The table lists the formation energy and band gap of 14 crystals of space group R3 that contain nitrogen, calculated with r2SCAN in VASP.

```
crystal      formation energy (eV/atom)  band gap (eV)
ScIn5N6                           -0.42          0.916
Zr3Si3N8                          -1.34          2.854
CsCdN3O6                          -0.73          2.750
AlGa2N3                           -1.01          3.072
Zr3Sn3N8                          -0.71          1.484
Cd2Ge2I3N3                         0.15          0.000
Mg2Ge2N3Cl3                       -0.79          2.223
ZrHf3WMoN6                        -1.18          0.000
Zr6CN3                            -1.41          0.000
TaNb5N6                           -0.95          0.000
ZrHf3Mo2N6                        -1.22          0.000
ScGa5N6                           -0.85          2.592
Ga2BN3                            -0.62          3.014
Zr3Ge3N8                          -0.82          2.585
```

Consider Zr3Si3N8 2.854 eV, Zr3Ge3N8 2.585 eV, Zr3Sn3N8 1.484 eV. Replacing one element with the next one down its group lowers the band gap at every step. The band gap does not rise or fall with the formation energy in any consistent manner here. Among the crystals, 3 contain gallium. Their mean band gap is 2.893 eV, while the other crystals have a mean of 1.165 eV.